Table of mean nearest-neighbour distance, energy above the bulk and band gap for single layers

Below are the mean nearest-neighbour distance, energy above the bulk and band gap of 19 single layers. All values were calculated with rev-vdW-DF2, using VASP.

```
crystal     mean nearest-neighbour distance (Å)  energy above the bulk (J/m²)  band gap (eV)
CrWO6                                      1.72                           0.4           0.15
PdS2                                       2.18                           0.4           1.28
TiCrS4                                     2.36                           0.4           0.00
NbTeSe                                     2.67                           0.4           0.00
Sc2BiSbTe6                                 2.94                           0.4           1.15
TaNbPdS6                                   2.41                           0.4           0.00
InSnBiTe4                                  3.06                           0.4           0.28
AlCuPBr                                    2.35                           0.4           0.00
BiSbSe3                                    2.87                           0.3           0.68
ZrSnSe2S2                                  2.60                           0.3           0.00
Ga2AgSbS5                                  2.41                           0.3           0.00
CoI2                                       2.65                           0.3           0.00
MnBi2S4                                    2.67                           0.3           0.89
ZnSnSeS                                    2.50                           0.3           1.76
TiZnAs2S8                                  2.22                           0.3           0.37
ZnPbO2                                     2.15                           0.3           0.41
MoCl3                                      2.40                           0.2           0.46
Cr3InCl4O4                                 2.12                           0.2           0.97
TiPbCl6                                    2.42                           0.2           2.01
```

In this table, the energy above the bulk and the mean nearest-neighbour distance show no clear relation. The mean nearest-neighbour distance ranges from 1.72 Å for CrWO6 to 3.06 Å for InSnBiTe4.